Band gap, lattice parameter a and density for a set of crystals of space group Pmn2_1

Below are calculated values of band gap, lattice parameter a and density for 12 crystals of space group Pmn2_1. The calculations used rVV10 in the unnamed plane-wave code. Mean atomic masses are taken from the formulas.

| crystal | band gap (eV) | a (Å) | mean atomic mass (u) | density (g/cm³) |
|---|---|---|---|---|
| Ge2SeS | 1.017 | 3.8337 | 64 | 4.511 |
| GeSnO2 | 1.450 | 3.2938 | 56 | 4.962 |
| TiSnSe4 | 0.000 | 3.7243 | 80 | 5.295 |
| SnPbSeS | 0.380 | 4.2654 | 109 | 6.405 |
| GePbSe2 | 0.356 | 4.1951 | 109 | 6.524 |
| Pb2SeS | 0.358 | 4.3397 | 131 | 7.538 |
| AuHO2 | 1.117 | 3.1105 | 57 | 7.997 |
| TiPtSi2 | 0.000 | 4.0617 | 75 | 8.376 |
| ZrPtSi2 | 0.000 | 4.1183 | 86 | 8.781 |
| PbO | 1.641 | 3.5742 | 112 | 9.503 |
| HfPtSi2 | 0.000 | 4.1311 | 107 | 11.199 |
| TaPtSi2 | 0.000 | 4.4396 | 108 | 11.766 |

The mean atomic mass and the lattice parameter a tend to rise together. Some crystals do not follow this. PbO and ZrPtSi2 do not fit the tendency. The mean atomic mass is 112 u for PbO and 86 u for ZrPtSi2. The lattice parameter a is 3.5742 Å for PbO and 4.1183 Å for ZrPtSi2, so the lattice parameter a of PbO is smaller.